This section reports the band gaps of 10 crystals that contain strontium. The values were calculated with VASP, using r2SCAN. Prior to these calculations, the structures had been relaxed using PBEsol. Unlike the other columns, the mean atomic mass is obtained directly from the composition.

```
crystal,structure,mean atomic mass (u),band gap (eV)
SrCaHf2O6,Fm-3m,58,4.31
Sr2AlBiO6,P4/mmm,51,0.00
BaSrZr2O6,Pmm2,50,3.80
SrF2,fluorite,42,7.68
SrBiIO2,Cmcm,91,3.28
Sr2CuSbO6,Fm-3m,46,0.00
Sr2ZrTiO6,I4/m,41,3.17
SrSc2PbO6,P4/mmm,48,0.00
SrRuO3,I4/mcm,47,0.00
Sr3SO2,P-3m1,54,2.65
```

No tendency linking the band gap to the mean atomic mass could be identified from these data.